The table below lists elastic constant C33, basal-plane product of resistivity and mean free path and basal-plane Drude plasma energy for 12 crystals that contain hafnium. All values are calculated, using PBEsol in GPAW.

\begin{tabular}{lrrr}
\hline
crystal & C33 (GPa) & basal-plane product of resistivity and mean free path (×10⁻¹⁶ Ω m²) & basal-plane Drude plasma energy (eV) \\
\hline
ZrHfSiGe (P4/mmm) & 299 & 35.454 & 2.60 \\
HfTiGe2 (P4/mmm) & 288 & 33.598 & 2.47 \\
ZrHfSiC (P4/mmm) & 361 & 29.103 & 3.06 \\
Hf2TiC3 (P-3m1) & 485 & 26.202 & 3.54 \\
HfTiC2 (P4/mmm) & 555 & 25.616 & 3.49 \\
HfB2 (P6/mmm) & 474 & 20.961 & 4.81 \\
ZrHfCN (P4/mmm) & 595 & 11.715 & 6.11 \\
ZrHfSiB (P4/mmm) & 354 & 11.629 & 5.42 \\
HfTiCN (P4/mmm) & 570 & 10.557 & 5.86 \\
HfTa2C3 (P-3m1) & 565 & 10.289 & 6.25 \\
HfTaC2 (P4/mmm) & 702 & 10.171 & 6.41 \\
HfTiB2 (P4/mmm) & 425 & 6.672 & 6.84 \\
\hline
\end{tabular}

If you sort by basal-plane Drude plasma energy, the elastic constant C33 mostly rises along with it. A higher basal-plane Drude plasma energy tends to mean a higher elastic constant C33. HfTiCN and HfTiB2 are a counterexample. With 6.84 eV against 5.86 eV, HfTiB2 has the higher basal-plane Drude plasma energy. But its elastic constant C33 is lower: 425 GPa, against 570 GPa for HfTiCN. Group the crystals by whether they contain silicon. The 3 that do have a mean elastic constant C33 of 338 GPa. The others come to 518 GPa. The calculations say nothing about whether each crystal can be made. Some of them exist only on paper.